# Mean nearest-neighbour distance and surface energy computed for films with (110) faces

Listed below are 7 films with (110) faces with their mean nearest-neighbour distance and surface energy, as calculated with MEAM in LAMMPS.

| crystal | crystal structure | film | mean nearest-neighbour distance (Å) | surface energy (J/m²) |
|---|---|---|---|---|
| Li(110) | fcc | 9.2 Å | 3.0171 | 0.43 |
| Al2CoNi(110) | P4/mmm | 4.1 Å | 2.3955 | 1.34 |
| MnFeCoNi(110) | P4mm | 8.2 Å | 2.4386 | 1.51 |
| Co(110) | fcc | 8.7 Å | 2.4222 | 2.09 |
| TiN(110) | rock salt | 17.8 Å | 2.0983 | 2.46 |
| FePt(110) | P4/mmm | 5.7 Å | 2.6011 | 2.76 |
| Mo(110) | bcc | 6.6 Å | 2.7250 | 2.84 |

The surface energy ranged from 0.43 J/m² for Li(110) to 2.84 J/m² for Mo(110). In these data, the mean nearest-neighbour distance did not follow the surface energy in any recognisable way.